### Band gap and effective electron mass for a set of crystals that contain aluminium

For this exercise I calculated the band gap and effective electron mass of 6 crystals that contain aluminium with PW91, running FLEUR, and collected the results in the table below. I took crystal structures that had already been relaxed with PBEsol. The mean atomic mass column is taken from the formula, not from the calculations.

```
crystal       structure  band gap (eV)  mean atomic mass (u)  electron mass (mₑ)
YAlN2            P4/mmm            0.5                  36.0               0.101
InAlN2             P3m1            1.0                  42.5               0.151
Sc2Al2InN5         Immm            1.4                  32.9               0.641
AlP         zinc blende            1.6                  29.0               0.326
LuYAl2O6          Fm-3m            3.0                  41.4               0.452
YAlO3            I4/mcm            3.7                  32.8               0.641
```

Crystals with a larger effective electron mass mostly have a larger band gap as well. Not every pair fits. The band gap of Sc2Al2InN5 is smaller than that of LuYAl2O6 (1.4 eV against 3.0 eV), although the effective electron mass of Sc2Al2InN5 is larger (0.641 mₑ against 0.452 mₑ).